We calculated the distance to the site's neighbours, density of states near the Fermi level and change in volume per atom of 9 point defects in crystals that contain tin with LDA, using the unnamed code, and collect the values below.

```
crystal      crystal structure                                            defect  mean distance to neighbours (Å)  DOS within 0.4 eV of the Fermi level (states/eV per atom)  change in volume (%)
Si6SnC                   P-42m                        Sb-doped, cell of 32 atoms                           2.3660                                                       0.23                  2.24
Si3Ge3Sn2C2                R3m                        In-doped, cell of 30 atoms                           2.2695                                                       0.16                 -0.05
Cu2AgSn                 P2_1/m                                          6.25% Fe                           2.6983                                                       0.32                 -0.23
GeSn               zinc blende                                            25% In                           2.5981                                                       0.30                 -0.40
Si3Ge4Sn                  P3m1                         P-doped, cell of 32 atoms                           2.4927                                                       0.14                 -0.53
SiGe2Sn                   P3m1  12.5% As, +2% biaxial strain in the (0001) plane                           2.6034                                                       0.22                 -0.54
Si5Sn                    P-3m1                                             10% P                           2.3190                                                       0.16                 -0.95
GeSn3                     P2/m                                          4.17% Ga                           2.5658                                                       0.16                 -1.59
SiSn                        Cm                         B-doped, cell of 32 atoms                           2.2444                                                       0.13                 -2.84
```

In most pairs of crystals, the one with the higher density of states near the Fermi level also has the larger distance to the site's neighbours. Compare Sb-doped Si6SnC and GeSn3 with 4.17% Ga: the density of states near the Fermi level is 0.23 states/eV per atom for Sb-doped Si6SnC and 0.16 states/eV per atom for GeSn3 with 4.17% Ga, while the distance to the site's neighbours is 2.3660 Å and 2.5658 Å. Against the tendency, the distance to the site's neighbours of Sb-doped Si6SnC is smaller. Crystals that contain silicon (6 in the table) reach a mean density of states near the Fermi level of 0.17 states/eV per atom, compared with 0.26 states/eV per atom for the rest.